Computed band gaps across crystals with the rutile structure

This brief covers 12 crystals with the rutile structure. Their band gaps were calculated with r2SCAN, run in the unnamed code. The geometries used were relaxed with PBE in advance. Mean atomic masses are given for reference and follow from the formulae.

```
crystal  band gap (eV)  mean atomic mass (u)
SiO2              5.97                  20.0
FeF2              1.27                  31.3
NbO2              0.00                  41.6
TiO2              2.17                  26.6
PdF2              0.00                  48.1
CeO2              2.25                  57.4
MnF2              3.04                  31.0
HfO2              4.44                  70.2
NiF2              3.00                  32.2
VO2               0.00                  27.6
MoO2              0.00                  42.6
GeO2              1.90                  34.9
```

The band gap does not follow the mean atomic mass in any clear way here.